For 10 crystals of two elements the band gaps were computed with PBE+D3(BJ), using GPAW, and the results are listed below. The atomic positions and cell shapes were taken from a prior PBEsol relaxation. Unlike the other columns, the mean atomic mass does not depend on the calculations. It is given by the formula.

```
crystal,mean atomic mass (u),band gap (eV)
InBi (NiAs type),161.9,0.000
GaSb (wurtzite),95.7,0.153
LiI (rock salt),66.9,4.422
Mg5Cd3 (Pmm2),57.3,0.000
TeO2 (P4_12_12),53.2,2.880
AlAs (NiAs type),51.0,0.000
AlP (zinc blende),29.0,1.589
NaF (rock salt),21.0,6.351
SiO2 (C222_1),20.0,5.628
BN (zinc blende),12.4,4.518
```

The band gap and the mean atomic mass broadly run in opposite directions here. A larger band gap usually means a lower mean atomic mass, though not in every case. LiI and AlAs are a case where the trend breaks. Although LiI has the larger band gap, at 4.422 eV versus 0.000 eV, its mean atomic mass is higher, at 66.9 u versus 51.0 u.